# Band gap and effective hole mass across crystals that contain aluminium

Here are 10 crystals that contain aluminium, each with its band gap and effective hole mass. The numbers come from calculations with PBEsol, run in Quantum ESPRESSO.

| crystal | structure | band gap (eV) | hole mass (mₑ) |
|---|---|---|---|
| La2YAlO6 | R-3 | 4.39 | 1.39 |
| La2ScAlO6 | I4/m | 3.47 | 0.96 |
| ScAl2InN4 | R3m | 1.54 | 0.70 |
| Sc5AlIn2N8 | P2 | 1.30 | 0.69 |
| Al2Ga2InP5 | Pm | 1.25 | 0.26 |
| TaNbAl2Pb4O12 | I4/mmm | 1.12 | 0.45 |
| Al2Ga2As3P | Cm | 0.99 | 0.18 |
| Al3Ga5As4P4 | R3m | 0.94 | 0.21 |
| AlGa5In2P8 | P3m1 | 0.67 | 0.32 |
| YScAl2N4 | P4/mmm | 0.37 | 0.27 |

Look down the table, and a pattern appears. A larger effective hole mass generally goes with a larger band gap. Compare YScAl2N4 with Al2Ga2As3P. The effective hole mass is 0.27 mₑ for YScAl2N4 and 0.18 mₑ for Al2Ga2As3P. The band gap is 0.37 eV for YScAl2N4 and 0.99 eV for Al2Ga2As3P. So YScAl2N4 has the larger effective hole mass but the smaller band gap. Split the table in two. The 3 crystals that contain oxygen average 2.99 eV in band gap, and the remaining ones average 1.01 eV. The band gap spans a range from 0.37 eV for YScAl2N4 to 4.39 eV for La2YAlO6.